Density, mean nearest-neighbour distance and elastic constant C11 across crystals of space group I4mm

Take 15 crystals of space group I4mm. Their density, mean nearest-neighbour distance and elastic constant C11 were worked out with SevenNet-0 in SevenNet 0.13.0, and that is what the table shows.

| crystal | density (g/cm³) | mean nearest-neighbour distance (Å) | C11 (GPa) |
|---|---|---|---|
| HfTa2Nb2N5 | 11.872 | 2.1949 | 444.24 |
| ZrTiVN3 | 6.182 | 2.0800 | 419.47 |
| Zr2HfCN2 | 8.968 | 2.2924 | 388.63 |
| CeZnCuO4 | 6.353 | 2.0430 | 217.43 |
| Sr3ZrOsO7 | 6.185 | 2.1731 | 214.25 |
| BaLaAlO4 | 6.253 | 2.1448 | 199.19 |
| CoNiRuSi6 | 5.163 | 2.3511 | 168.19 |
| In2Ni3Ag | 8.712 | 2.5504 | 139.36 |
| In2Ni3Pd | 9.029 | 2.5769 | 134.32 |
| ErMn2AlAs | 7.622 | 2.5442 | 105.30 |
| ScMn2AlAs | 5.408 | 2.5156 | 100.21 |
| Sr2Mn2ZnSn3 | 5.446 | 2.8930 | 50.08 |
| BaIn2AuGe | 7.819 | 2.9114 | 47.05 |
| Sr4BiSb | 4.818 | 3.3732 | 28.91 |
| Ba4BiSb | 5.405 | 3.5294 | 23.51 |

Looking across the table, a larger mean nearest-neighbour distance tends to come with a lower elastic constant C11. An exception is HfTa2Nb2N5: its mean nearest-neighbour distance is larger than that of CeZnCuO4 (2.1949 Å against 2.0430 Å), yet its elastic constant C11 is higher (444.24 GPa against 217.43 GPa). Of the crystals here, 3 contain nitrogen. Their mean elastic constant C11 is 417.45 GPa, against 118.98 GPa for the others. If you run down the column, HfTa2Nb2N5 has the highest elastic constant C11 at 444.24 GPa, and Ba4BiSb has the lowest at 23.51 GPa. With mean nearest-neighbour distances of 2.0800 Å and 2.0430 Å, ZrTiVN3 and CeZnCuO4 are practically level, while their elastic constants C11, 419.47 GPa and 217.43 GPa, differ clearly.